### Computed values: mean nearest-neighbour distance and surface energy of films with (10-10) faces that contain tin

Below are the mean nearest-neighbour distance and surface energy of 14 films with (10-10) faces that contain tin. We calculated them with PET-MAD-S 1.6, using UPET.

| crystal | crystal structure | film | mean nearest-neighbour distance (Å) | surface energy (J/m²) |
|---|---|---|---|---|
| Li2SnF6(10-10) | P-31m | 8.7 Å | 1.94 | 0.4 |
| CuAuSn2(10-10) | P-3m1 | 11.2 Å | 2.66 | 0.8 |
| AuSn(10-10) | NiAs type | 11.5 Å | 2.81 | 0.7 |
| CuPtSn2(10-10) | P-3m1 | 14.1 Å | 2.64 | 0.9 |
| CdAuSn2(10-10) | P-3m1 | 15.6 Å | 2.82 | 0.6 |
| Sn2PbS3(10-10) | P-3m1 | 10.8 Å | 2.67 | 0.3 |
| Mg2Sn(10-10) | P-62m | 4.9 Å | 2.99 | 0.5 |
| GeSn(10-10) | NiAs type | 6.7 Å | 2.86 | 0.5 |
| La2Sn(10-10) | P6_3/mmc | 9.8 Å | 3.18 | 1.0 |
| KSnAs(10-10) | P6_3mc | 10.7 Å | 2.87 | 0.7 |
| Ba4CdHgSn2(10-10) | R-3m | 6.9 Å | 3.39 | 0.5 |
| LiCu2Sn(10-10) | P6_3/mmc | 3.6 Å | 2.47 | 1.4 |
| CuAu2Sn3(10-10) | P-3m1 | 7.4 Å | 2.67 | 0.7 |
| PbSnS2(10-10) | R-3m | 4.8 Å | 2.62 | 0.2 |

Knowing the surface energy of a crystal here does not help to guess its mean nearest-neighbour distance. The largest mean nearest-neighbour distance belongs to Ba4CdHgSn2(10-10), with 3.39 Å. The smallest mean nearest-neighbour distance belongs to Li2SnF6(10-10), with 1.94 Å.